This table holds calculated maximum atomic spin moment and gap between filled and empty levels for 10 point defects in crystals that contain selenium. The method is PBEsol, the program GPAW 26.7.0.

```
crystal     crystal structure                                                                        defect  max. spin moment of an atom (μB)  gap between filled and empty levels (eV)
ZnSe              zinc blende                                           Zn-on-Se antisite, cell of 32 atoms                              0.25                                      0.00
VTl3Se4                 I-43m                                                     P-doped, cell of 32 atoms                              0.13                                      0.00
Mg4TeSe3                P-43m                                                    Sb-doped, cell of 32 atoms                              0.22                                      0.00
Na3AlGeSe                Ima2                                    Na vacancy (6-fold site), cell of 23 atoms                              0.08                                      0.00
SbSe2                       –                                             Bi-doped, sheet, cell of 72 atoms                              0.13                                      0.00
GaInAg2Se4                 C2  Se-on-In antisite, +2.4% biaxial strain in the (110) plane, cell of 32 atoms                              0.13                                      0.05
PdSeO4                   C2/c                                                                        25% Ag                              0.39                                      0.16
CdSeO3                   Pnma                                                                      12.5% Sb                              0.21                                      0.28
Cd5Te4Se                  R3m                                                    Mn-doped, cell of 30 atoms                              4.13                                      0.39
Ge2Se3S                    C2                                                     V-doped, cell of 36 atoms                              0.83                                      0.56
```

Gap between filled and empty levels and maximum atomic spin moment tend to rise together, with a larger gap between filled and empty levels mostly paired with a larger maximum atomic spin moment. Against this tendency, the Se-on-In antisite in GaInAg2Se4 has a larger gap between filled and empty levels than the Zn-on-Se antisite in ZnSe (0.05 eV against 0.00 eV) and yet a smaller maximum atomic spin moment (0.13 μB against 0.25 μB).